The Young's modulus, Debye temperature and Grüneisen parameter of 10 crystals that contain ruthenium were calculated with PET-OMAD-S, using UPET 0.3.1, and are collected in the table. The mean atomic mass column is obtained from the formula, not from the calculations.

```
crystal            Young's modulus (GPa)  mean atomic mass (u)  elastic Debye temperature (K)  Grüneisen parameter at 300 K
TiRu4Si3 (Im-3m)                     326                  67.1                         541.01                           2.1
NbAlRu2 (Heusler)                    319                  80.5                         500.84                           1.7
CoRuSi2 (P4/mmm)                     259                  54.0                         522.77                           2.6
Al3NiRhRu (P4mm)                     255                  57.3                         520.57                           1.8
RuAsS (P2_1/c)                       249                  69.4                         489.78                           1.3
Ga2CoRu (P4/mmm)                     228                  74.9                         424.74                           2.1
LuRu2Sn (Heusler)                    199                 124.0                         325.27                           1.9
ScTiRu2 (P4/mmm)                     190                  73.7                         401.16                           1.7
LuRu2Si2 (I4/mmm)                    172                  86.7                         355.60                           1.6
TiNiRuSi2 (I-4m2)                    165                  52.8                         432.95                           1.9
```

TiRu4Si3 has the highest Debye temperature in the table (541.01 K) and LuRu2Sn the lowest (325.27 K). There is a general tendency for the Debye temperature to increase with the Young's modulus. LuRu2Sn and TiNiRuSi2 go against this: LuRu2Sn has the higher Young's modulus (199 GPa against 165 GPa), yet its Debye temperature is lower (325.27 K against 432.95 K).